We calculate formation energy, volume per atom and density for 12 crystals that contain lanthanum with PBEsol, using VASP 6.6.1, and list them below. The formula alone fixes the mean atomic mass, so no calculation enters that column.

| crystal | structure | formation energy (eV/atom) | volume per atom (Å³) | mean atomic mass (u) | density (g/cm³) |
|---|---|---|---|---|---|
| LaCrS3 | R-3c | -1.4272 | 19.2 | 57.4 | 4.972 |
| Sr2LaNbO6 | P4/mmm | -2.7864 | 15.8 | 50.3 | 5.279 |
| La2ScAlO6 | R3 | -3.2883 | 13.2 | 44.6 | 5.614 |
| LaTiGe | P4/nmm | -0.6475 | 22.3 | 86.5 | 6.440 |
| LaTiO3 | Pnma | -3.3660 | 12.0 | 47.0 | 6.475 |
| LaScTaNbO8 | I-4 | -3.1939 | 12.2 | 48.8 | 6.625 |
| LaVGe4 | F222 | -0.0678 | 19.0 | 80.1 | 7.004 |
| LaNbPb2O6 | Amm2 | -2.2700 | 17.6 | 74.2 | 7.021 |
| La3Al2BiO9 | P4/mmm | -2.7220 | 12.8 | 54.9 | 7.099 |
| BaLaCd4 | F-43m | -0.2871 | 26.8 | 121.0 | 7.505 |
| LaIn2Ni | Cmmm | -0.4535 | 23.1 | 106.8 | 7.692 |
| LaRu3SiSb | P-6m2 | -0.4312 | 18.1 | 98.7 | 9.069 |

Of all entries, LaTiO3 shows the smallest volume per atom, 12.0 Å³, and BaLaCd4 the largest volume per atom, 26.8 Å³. Across the table, volumes per atom and mean atomic masses mostly rise together. Compare LaCrS3 with LaRu3SiSb: the volume per atom of LaCrS3 is larger at 19.2 Å³ (against 18.1 Å³), but its mean atomic mass of 57.4 u is lower than the 98.7 u of LaRu3SiSb. Compare also La2ScAlO6 with LaScTaNbO8: the larger volume per atom belongs to La2ScAlO6 at 13.2 Å³, against 12.2 Å³ for LaScTaNbO8, yet La2ScAlO6 has the lower mean atomic mass, 44.6 u against 48.8 u. The 6 crystals that contain oxygen have a mean volume per atom of 13.9 Å³, the rest 21.4 Å³. Calculations like these leave open whether each crystal can actually be made. Some are purely hypothetical.